## Crystals of space group P-6m2 compared by Fermi velocity and volume per atom

Calculations with PBE in Quantum ESPRESSO supplied the Fermi velocity and volume per atom for the 7 crystals of space group P-6m2 listed here.

| crystal | mean Fermi velocity (×10⁵ m/s) | volume per atom (Å³) |
|---|---|---|
| RuMoN2 | 3.20 | 10.22 |
| NbVC2 | 2.88 | 10.34 |
| TaMoN2 | 4.65 | 10.47 |
| GaBC | 7.45 | 10.90 |
| PtIr3 | 4.03 | 14.85 |
| Mg2Bi | 8.49 | 26.51 |
| BaPtSb | 4.83 | 30.28 |

Among these crystals, BaPtSb has the largest volume per atom, at 30.28 Å³, and RuMoN2 the smallest, at 10.22 Å³. Broadly speaking, volume per atom and Fermi velocity increase together in this table. One departure from the rule concerns NbVC2 and RuMoN2. Although NbVC2 has the larger volume per atom (10.34 Å³, compared with 10.22 Å³), its Fermi velocity of 2.88 ×10⁵ m/s is lower than the 3.20 ×10⁵ m/s of RuMoN2.

Volumes obtained with PBE tend to be a little larger than measured ones, so the corresponding densities are somewhat low.